Crystals of space group C2/m that contain nitrogen: lattice parameter b and density

For 11 crystals of space group C2/m that contain nitrogen I calculated the lattice parameter b and density with PBEsol, using CP2K. The results are in the table below.

| crystal | b (Å) | density (g/cm³) |
|---|---|---|
| ZrNb4N5 | 3.13 | 8.1 |
| Sc2InN3 | 3.23 | 5.8 |
| TiNb4N5 | 3.07 | 7.8 |
| Ta6CN2 | 3.08 | 15.6 |
| Sc3In2N5 | 4.56 | 6.1 |
| ZrTaNb4N6 | 3.12 | 9.3 |
| YSc4N5 | 3.22 | 4.7 |
| Y2Sc3N5 | 4.66 | 5.1 |
| Zr2HfN3 | 3.20 | 9.6 |
| Sc3Al2N5 | 4.38 | 4.2 |
| HfNb4N5 | 3.11 | 9.5 |

Sorting by lattice parameter b puts the crystals roughly, but not exactly, in order of falling density. One exception is Zr2HfN3: its lattice parameter b is larger than that of TiNb4N5 (3.20 Å against 3.07 Å), yet its density is higher (9.6 g/cm³ against 7.8 g/cm³).